The table below lists the minimum direct gap and lattice parameter b of 12 crystals of space group C2/c, calculated at the LDA level with VASP 6.6.1.

```
crystal    minimum direct gap (eV)  b (Å)
PtAs2                         0.49   6.15
K2Ge2Se5                      1.17   8.52
NiAs2                         0.49   5.88
MgSiO3                        4.89   8.62
PdAs2                         0.49   6.17
SbPO5                         3.01   8.08
CaMgSi2O6                     5.25   8.77
K2Sn2Se5                      0.97   7.94
Rb2Cr2O7                      2.67   7.32
CaZnSi2O6                     4.34   8.80
CaCdSi2O6                     3.89   9.30
K2Pb2Se5                      1.09   8.18
```

Although SbPO5 and K2Pb2Se5 have nearly the same lattice parameter b (8.08 Å and 8.18 Å), their minimum direct gaps differ clearly, at 3.01 eV and 1.09 eV. A larger minimum direct gap is mostly found in crystals whose lattice parameter b is also larger. This trend does not hold for every pair, however. Of K2Ge2Se5 and SbPO5, K2Ge2Se5 has the larger lattice parameter b (8.52 Å against 8.08 Å), yet its minimum direct gap (1.17 eV) is smaller than that of SbPO5 (3.01 eV). A further exception concerns CaCdSi2O6 and MgSiO3: although CaCdSi2O6 has the larger lattice parameter b (9.30 Å against 8.62 Å), its minimum direct gap of 3.89 eV is smaller than the 4.89 eV found for MgSiO3. The 4 crystals that contain silicon have a mean minimum direct gap of 4.59 eV, while the remaining ones average 1.30 eV. Whether each of these crystals can actually be made cannot be decided from such calculations, and some are known only on paper.